On the volume per atom and formation energy of crystals that contain molybdenum

The following table gives the calculated volume per atom and formation energy of 16 crystals that contain molybdenum. The calculations were carried out with r2SCAN in the unnamed code. The column of mean atomic masses is derived from the formulae and does not depend on the calculations.

\begin{tabular}{lrrr}
\hline
crystal & volume per atom (Å³) & mean atomic mass (u) & formation energy (eV/atom) \\
\hline
WMo3O12 (P4) & 13.6 & 41 & -2.112 \\
Hf2NbMoN4 (I-4m2) & 11.0 & 75 & -1.279 \\
ZrNbMo2N4 (P2/m) & 10.7 & 54 & -0.885 \\
CrMo3N4 (P-6m2) & 9.5 & 49 & -0.462 \\
HfTi2MoSi4 (Pmmm) & 15.1 & 60 & -0.376 \\
InMo3Te3 (P6\_3/m) & 26.2 & 112 & -0.300 \\
Ti3Al2Mo3 (R32) & 15.7 & 61 & -0.290 \\
W3MoN4 (P-6m2) & 10.2 & 88 & -0.232 \\
Mo2SiGe (P2\_1) & 14.9 & 73 & -0.195 \\
Nb4WMo5 (P4/mmm) & 16.5 & 104 & -0.118 \\
TaW2Mo (Heusler) & 16.2 & 161 & -0.075 \\
TiNbMo2 (F-43m) & 16.2 & 83 & -0.058 \\
WMoC (I4\_1md) & 12.3 & 97 & -0.053 \\
W4Mo3 (I4/mmm) & 15.8 & 146 & -0.008 \\
Ta2InMo (Heusler) & 18.0 & 143 & 0.198 \\
LiTa2Mo (Heusler) & 16.2 & 116 & 0.222 \\
\hline
\end{tabular}

Among the crystals listed, LiTa2Mo has the highest formation energy, at 0.222 eV/atom, whereas the lowest formation energy, -2.112 eV/atom, belongs to WMo3O12. As a rule, though not without exceptions, the crystals with the higher mean atomic masses are also those with the higher formation energies. An exception is provided by InMo3Te3 and TiNbMo2. The mean atomic mass is higher for InMo3Te3, at 112 u compared with 83 u, yet the formation energy of InMo3Te3 is lower, at -0.300 eV/atom compared with -0.058 eV/atom. Another deviation is observed for Hf2NbMoN4 and HfTi2MoSi4. Of the two, the higher mean atomic mass belongs to Hf2NbMoN4, at 75 u against 60 u, whereas the formation energy of Hf2NbMoN4 is lower, at -1.279 eV/atom against -0.376 eV/atom. The mean formation energy is 0.115 eV/atom among the 3 crystals that contain tantalum and -0.490 eV/atom among the remaining ones.